We calculated the density of states near the Fermi level, net spin moment per atom and degree of spin polarisation near the Fermi level of 9 crystals of four elements with PBE. The calculations were run in GPAW 26.7.0. The results are in the table. The column with the mean atomic mass needs no calculation. The formula is enough to find it.

\begin{tabular}{lrrrr}
\hline
crystal & DOS within 0.2 eV of the Fermi level (states/eV per atom) & net moment per atom (μB) & mean atomic mass (u) & degree of spin polarisation (\%) \\
\hline
Ti2Ta2Co5Ni (P4/mmm) & 1.02 & 0.37 & 81.1 & 10.2 \\
Cs2MoBr3Cl3 (R3m) & 0.75 & 0.22 & 78.6 & 100.0 \\
Mn2GaTlCo4 (R-3m) & 0.75 & 1.08 & 77.5 & 40.2 \\
Co2Cu2SbAs (P4mm) & 0.76 & 0.08 & 73.6 & 18.2 \\
HfTiCoSi2 (I-4m2) & 0.80 & 0.24 & 68.3 & 37.0 \\
Mn5NiGeSn (Amm2) & 0.82 & 1.09 & 65.6 & 9.5 \\
Sr2MnPtO6 (P4/mmm) & 0.55 & 0.31 & 52.1 & 18.7 \\
MnFeSb2O6 (Cm) & 0.35 & 0.82 & 45.0 & 53.3 \\
MnFeAs2O6 (R3m) & 0.22 & 0.10 & 35.7 & 100.0 \\
\hline
\end{tabular}

Cs2MoBr3Cl3 and Co2Cu2SbAs have almost the same density of states near the Fermi level, 0.75 states/eV per atom and 0.76 states/eV per atom. But their degree of spin polarisation near the Fermi level is clearly different: 100.0 % for Cs2MoBr3Cl3 and 18.2 % for Co2Cu2SbAs. There is a trend in the table. Crystals with a higher density of states near the Fermi level tend to have a lower degree of spin polarisation near the Fermi level. Compare Cs2MoBr3Cl3 with Sr2MnPtO6. The density of states near the Fermi level is higher for Cs2MoBr3Cl3 (0.75 states/eV per atom) than for Sr2MnPtO6 (0.55 states/eV per atom). But the degree of spin polarisation near the Fermi level of Cs2MoBr3Cl3 (100.0 %) is higher than that of Sr2MnPtO6 (18.7 %).